# Young's modulus and Poisson's ratio for a set of crystals that contain phosphorus

We calculated the Young's modulus and Poisson's ratio of 8 crystals that contain phosphorus with rev-vdW-DF2 in VASP, and the table summarizes the results.

```
crystal	Young's modulus (GPa)	Poisson's ratio
AsP (R3m)	107	0.18
SbP5 (Cm)	58	0.20
AlGePS (P3m1)	57	0.24
AsP (Cmc2_1)	53	0.24
AlSiPS (P3m1)	57	0.24
GaP (P-6m2)	58	0.27
Ag2PbPI (P3m1)	41	0.33
AlP (P-6m2)	22	0.43
```

Of all the crystals listed, AlP has the highest Poisson's ratio, at 0.43. The lowest value belongs to AsP (R3m), at 0.18. The Young's modulus and the Poisson's ratio tend to move in opposite directions here: a higher Young's modulus usually comes with a lower Poisson's ratio. GaP and AlGePS go against this trend. GaP has the higher Young's modulus of the two (58 GPa against 57 GPa), yet its Poisson's ratio (0.27) is higher than that of AlGePS (0.24).